Densities of states near the Fermi level of crystals of space group P2/m that contain selenium, calculated values

The following table gives densities of states near the Fermi level for 11 crystals of space group P2/m that contain selenium. The values were obtained from LDA calculations performed with GPAW 26.7.0. The structures used here are those obtained from an earlier relaxation with PBE+D3(BJ). The mean atomic mass column follows from the formulas and is not an outcome of the calculations.

| crystal | mean atomic mass (u) | DOS within 0.2 eV of the Fermi level (states/eV per atom) |
|---|---|---|
| TiVSe2S2 | 53.48 | 0.623 |
| HfVSe4 | 90.89 | 0.555 |
| NbSbSe4 | 88.43 | 0.215 |
| HfNbSe4 | 97.88 | 0.431 |
| NbPtTe2Se2 | 116.85 | 0.733 |
| HfMoSe4 | 98.39 | 0.597 |
| NbSnSe4 | 87.92 | 0.488 |
| ZrHfTe2Se2 | 113.81 | 0.228 |
| ZrTiSe4 | 75.83 | 0.232 |
| TaBiSe4 | 117.64 | 0.178 |
| VAlSe4 | 65.63 | 0.477 |

No clear relation between mean atomic mass and density of states near the Fermi level is evident in this table. Of all entries, the density of states near the Fermi level is highest for NbPtTe2Se2, at 0.733 states/eV per atom, and lowest for TaBiSe4, at 0.178 states/eV per atom. Although their mean atomic mass is almost equal, at 88.43 u for NbSbSe4 and 87.92 u for NbSnSe4, the two differ markedly in density of states near the Fermi level: 0.215 states/eV per atom against 0.488 states/eV per atom.